Calculated Young's modulus, Poisson's ratio, formation energy and maximum zone-centre phonon frequency without LO shift for crystals that contain nickel

For 13 crystals that contain nickel, Young's modulus, Poisson's ratio, formation energy and maximum zone-centre phonon frequency without LO shift were calculated with MACE-MPA-0, using MACE 0.3.16. The table gives the results.

```
crystal      structure  Young's modulus (GPa)  Poisson's ratio  formation energy (eV/atom)  max. phonon at Γ, no LO shift (cm⁻¹)
Ni12Sn3Sb         Pmm2                 146.07             0.35                     -0.1659                                230.71
BeNiCu2         P4/mmm                 176.30             0.32                     -0.0899                                334.79
Ti4Ni3PdSi4         Pm                 215.75             0.28                     -0.8376                                375.25
SrVNiAs2         I-4m2                  71.83             0.30                     -0.7015                                243.27
Fe2NiPt            R3m                 133.69             0.37                     -0.0146                                240.84
Al2NiB6           R-3m                 142.62             0.39                      0.0343                                671.95
AlCo2Ni          P-6m2                 207.79             0.30                     -0.0697                                333.92
Ni2SiGe         P2_1/c                 166.56             0.31                     -0.4104                                364.12
ZrNi2Sn       P6_3/mmc                 199.50             0.29                     -0.5553                                229.90
Zr7NiSi8            Pm                 185.85             0.26                     -0.7918                                371.24
Fe4Ni3            C2/m                 138.89             0.38                      0.0158                                272.96
MnFeNiCu          Pmmm                 196.44             0.28                      0.0581                                271.01
Al3CoNiCu           Pm                 183.31             0.31                     -0.4959                                349.87
```

The table shows a tendency: a higher Poisson's ratio goes mostly with a lower Young's modulus. The tendency does not always hold. For Ni12Sn3Sb, the Poisson's ratio is higher than for SrVNiAs2 (0.35 against 0.30), and still its Young's modulus is higher (146.07 GPa against 71.83 GPa). Of all entries, Al2NiB6 shows the highest Poisson's ratio (0.39) and Zr7NiSi8 the lowest (0.26). Of the crystals listed, 3 contain silicon. For them the Poisson's ratio averages 0.28. The remaining crystals average 0.33.